## Fermi velocity and density of states near the Fermi level of crystals that contain aluminium

We calculated the Fermi velocity and density of states near the Fermi level of 12 crystals that contain aluminium with SCAN in VASP 6.6.1, and the results are listed below. The crystal structures had been relaxed beforehand with PBEsol. We did not calculate the mean atomic mass. It is simply worked out from the chemical formula.

| crystal | mean Fermi velocity (×10⁵ m/s) | DOS within 0.2 eV of the Fermi level (states/eV per atom) | mean atomic mass (u) |
|---|---|---|---|
| Al2PtRh (P4/mmm) | 6.38 | 0.39 | 87.99 |
| AlPt3 (Cu3Au type) | 4.05 | 0.53 | 153.06 |
| AlNiCuPt (P4mm) | 4.64 | 0.46 | 86.08 |
| Al2NiRh (P4/mmm) | 4.97 | 0.40 | 53.89 |
| NbAlCo2 (P4/mmm) | 4.32 | 0.65 | 59.44 |
| AlAu2Sn (P-6m2) | 11.66 | 0.26 | 134.91 |
| Al2CoIr (P4/mmm) | 6.49 | 0.22 | 76.28 |
| AlNiCu2 (P2/m) | 5.61 | 0.43 | 53.19 |
| Al2CoW (P4/mmm) | 4.66 | 0.47 | 74.18 |
| LiAlCuAu (F-43m) | 12.34 | 0.25 | 73.61 |
| AlAgTeS (R3m) | 5.37 | 0.20 | 73.63 |
| TiAlAgPd (F-43m) | 2.53 | 0.50 | 72.28 |

As a rule of thumb, the Fermi velocity tends to be lower where the density of states near the Fermi level is higher. There are exceptions. Not every crystal fits, though. AlAu2Sn has a higher density of states near the Fermi level than AlAgTeS (0.26 states/eV per atom against 0.20 states/eV per atom), yet a higher Fermi velocity (11.66 ×10⁵ m/s against 5.37 ×10⁵ m/s). No crystal here goes above the density of states near the Fermi level of NbAlCo2, which is 0.65 states/eV per atom, or below that of AlAgTeS, which is 0.20 states/eV per atom.